**Ionisation energy, band gap and electron affinity: results for films with (100) faces**

For 10 films with (100) faces, we calculated ionisation energy, band gap and electron affinity with PBE in SIESTA 5.4.2. The results are in the table. Geometries were taken from an earlier relaxation with PBEsol.

\begin{tabular}{lrrrrr}
\hline
crystal & crystal structure & film & ionisation energy (eV) & band gap (eV) & electron affinity (eV) \\
\hline
GaInS2(100) & Pmn2\_1 & 7.6 Å & 5.6 & 1.1 & 4.501 \\
NbBiTe4(100) & Pmn2\_1 & 7.6 Å & 4.7 & 0.3 & 4.327 \\
ZnCd2S3(100) & C2 & 12.0 Å & 6.0 & 2.0 & 4.005 \\
TiWO5(100) & Pmn2\_1 & 3.8 Å & 6.6 & 2.6 & 3.987 \\
GaIn4P5(100) & Imm2 & 8.2 Å & 5.1 & 1.3 & 3.780 \\
Ga3SbAs2(100) & Imm2 & 8.3 Å & 4.7 & 0.9 & 3.755 \\
LiGaSeS(100) & Pmn2\_1 & 5.8 Å & 5.7 & 1.9 & 3.738 \\
Si2Ge3Sn(100) & I-4m2 & 8.1 Å, H-capped & 4.3 & 1.0 & 3.377 \\
ZrO2(100) & P4\_2/nmc & 3.6 Å & 6.0 & 3.5 & 2.487 \\
NaMgF3(100) & Pnma & 8.2 Å & 7.8 & 5.9 & 1.895 \\
\hline
\end{tabular}

A higher ionisation energy tends to go with a larger band gap. The trend fails for NbBiTe4(100) and Si2Ge3Sn(100). NbBiTe4(100) has the higher ionisation energy of the two, 4.7 eV against 4.3 eV. Still, its band gap is smaller, at 0.3 eV against 1.0 eV. Across the table, the ionisation energy ranges from 4.3 eV for Si2Ge3Sn(100) to 7.8 eV for NaMgF3(100).